### Density of states near the Fermi level and work function of films that contain silver: calculated values

The density of states near the Fermi level and work function of 10 films that contain silver have been calculated with PBEsol, using VASP 6.6.1. The results are collected in the following table.

| crystal | crystal structure | film | DOS within 0.2 eV of the Fermi level (states/eV per atom) | work function (eV) |
|---|---|---|---|---|
| TaAgW3(010) | Cm | 6.8 Å | 0.85 | 4.86 |
| ZnAg3(111) | Cu3Au type | 11.5 Å | 0.31 | 4.58 |
| CrAg2O2(10-10) | – | 10 Å, Ag at the surface | 0.31 | 4.51 |
| Ag2Pt3(001) | C2/m | 4.5 Å | 0.93 | 4.51 |
| AlAg3(311) | – | 10 Å, Al at the surface | 0.36 | 4.41 |
| Ag3Sb(100) | Pmmn | 9.6 Å | 0.23 | 4.40 |
| Ag4Au3Sn8(001) | – | 10 Å, Ag at the surface | 0.47 | 4.28 |
| Al21Ag5Hg2(11-20) | – | 10 Å, Hg at the surface | 0.44 | 4.28 |
| Li4InAg2Bi(11-20) | R3m | 7.0 Å | 0.29 | 3.79 |
| ScAg(110) | CsCl type | 4.8 Å | 1.23 | 3.64 |

No consistent trend of the work function with the density of states near the Fermi level could be identified in the table.